## On the lattice parameter a and formation energy of crystals of space group P4/mmm that contain iodine

This table collects calculated values of lattice parameter a and formation energy for 10 crystals of space group P4/mmm that contain iodine. The calculations used PBE+D3(BJ) as implemented in CP2K. Whether each of these crystals can actually be made is not settled by such calculations. Some are known only on paper.

<table>
<tr><th>crystal</th><th>a (Å)</th><th>formation energy (eV/atom)</th></tr>
<tr><td>RbPbIBr2</td><td>5.89</td><td>−1.3565</td></tr>
<tr><td>RbNaSn2I6</td><td>6.26</td><td>−1.0293</td></tr>
<tr><td>CsRbSn2I6</td><td>6.23</td><td>−1.2129</td></tr>
<tr><td>RbTlSn2I6</td><td>6.18</td><td>−0.9661</td></tr>
<tr><td>Cs6IBrO2</td><td>5.87</td><td>−1.3597</td></tr>
<tr><td>CsRbI2</td><td>6.36</td><td>−1.7919</td></tr>
<tr><td>NaLaBiI</td><td>4.59</td><td>−1.1917</td></tr>
<tr><td>RbKSn2I6</td><td>6.21</td><td>−1.1456</td></tr>
<tr><td>RbSnIBr2</td><td>5.78</td><td>−1.3080</td></tr>
<tr><td>RbGeIBr2</td><td>5.47</td><td>−1.2318</td></tr>
</table>

The lattice parameter a is largest for CsRbI2 (6.36 Å). It is smallest for NaLaBiI (4.59 Å). The formation energy does not follow the lattice parameter a in any evident way. Consider RbGeIBr2 5.47 Å, RbSnIBr2 5.78 Å, RbPbIBr2 5.89 Å. These crystals differ in a single element from one group, and their lattice parameter a grows with every step down the group.